## Calculated change in volume per atom and distance to the site's neighbours for point defects in crystals that contain tellurium

For 16 point defects in crystals that contain tellurium, change in volume per atom and distance to the site's neighbours as calculated with rev-vdW-DF2 using VASP.

\begin{tabular}{lrrrr}
\hline
crystal & crystal structure & defect & change in volume (\%) & mean distance to neighbours (Å) \\
\hline
WMoTe4 & P-3m1 & Fe-doped, cell of 36 atoms & -0.30 & 2.6214 \\
AlGaIn2Te4 & P3m1 & Si-doped, cell of 32 atoms & -0.55 & 2.6667 \\
Mo2TeS3 & P3m1 & Bi-doped, cell of 24 atoms & -0.09 & 2.9112 \\
TaWTeS3 & P3m1 & Al-doped, cell of 24 atoms & 2.13 & 2.6304 \\
WTeS & P-6m2 & N-doped, cell of 24 atoms & -1.70 & 2.0504 \\
Ge2Sb2Te5 & P-3m1 & 25\% Si & -3.79 & 2.9412 \\
WMo3Te6Se2 & P-6m2 & P-doped, cell of 36 atoms & -1.03 & 2.4318 \\
BiSb3Te5Se & R3m & Ge-doped, cell of 30 atoms & -1.44 & 3.0159 \\
Mo4Te2Se3S3 & P3m1 & 25\% Sb & 6.44 & 2.6424 \\
NiPtTe2 & R3m & 25\% Fe, +1\% biaxial strain in the (0001) plane & 0.50 & 2.5790 \\
AlGe2SbTe5 & P3m1 & Bi-doped, cell of 36 atoms & -0.67 & 2.9650 \\
GeBi2Te4 & R-3m & Al-doped, cell of 28 atoms & -0.62 & 2.9382 \\
TiMoTe2Se2 & P3m1 & P-doped, cell of 24 atoms & -0.68 & 2.3969 \\
TiTe2 & CdI2 type & Nb-doped, cell of 27 atoms & -0.09 & 2.8017 \\
Te & P3\_221 & 5.56\% Bi, +1.6\% biaxial strain in the (0001) plane & -0.46 & 3.0130 \\
GaGe2SbTe5 & P3m1 & 5\% Br & 0.80 & 3.0738 \\
\hline
\end{tabular}

Mo4Te2Se3S3 with 25% Sb has the largest change in volume per atom (6.44 %), and Ge2Sb2Te5 with 25% Si has the smallest change in volume per atom (-3.79 %). Between distance to the site's neighbours and change in volume per atom there is no clear trend in these data. Distance to the site's neighbours hardly separates Si-doped AlGaIn2Te4 and Mo4Te2Se3S3 with 25% Sb (2.6667 Å, 2.6424 Å), but change in volume per atom does (-0.55 %, 6.44 %).